Crystals of space group Fmm2: densities

The values in the table are not measured but calculated: densities for 12 crystals of space group Fmm2, obtained with PBE+D3(BJ) in VASP. Unlike the other columns, the mean atomic mass comes straight from the formula and not from the calculations.

```
crystal       density (g/cm³)  mean atomic mass (u)
AlB4N5                  2.321                 14.03
B6SbN7                  3.358                 20.33
ZrHf2TiBr4N4            5.915                 72.64
AlB6Sb7                 5.061                 67.44
BP                      2.189                 20.89
AlB4P5                  2.184                 22.51
AlB6AsN6                2.764                 17.91
AlB6P7                  2.241                 22.05
AlB4As5                 4.599                 44.48
AlIn3Bi2Sb2             7.724                129.12
Cu2TeSe2S2              4.971                 68.11
InB6N7                  3.332                 19.84
```

As a rule, the density and the mean atomic mass rise together here, although the rule need not hold for every pair. Not every pair follows this. Although AlB6AsN6 has a higher density than AlB4P5 (2.764 g/cm³ against 2.184 g/cm³), its mean atomic mass is lower (17.91 u against 22.51 u). For AlB4P5, the heavier atoms would by themselves raise the density. Each atom, however, occupies more room than in AlB6AsN6 (17.11 Å³ against 10.76 Å³), and this is why AlB4P5 ends up the less dense of the two. In this set, no crystal has a density above that of AlIn3Bi2Sb2 (7.724 g/cm³), and none has one below that of AlB4P5 (2.184 g/cm³).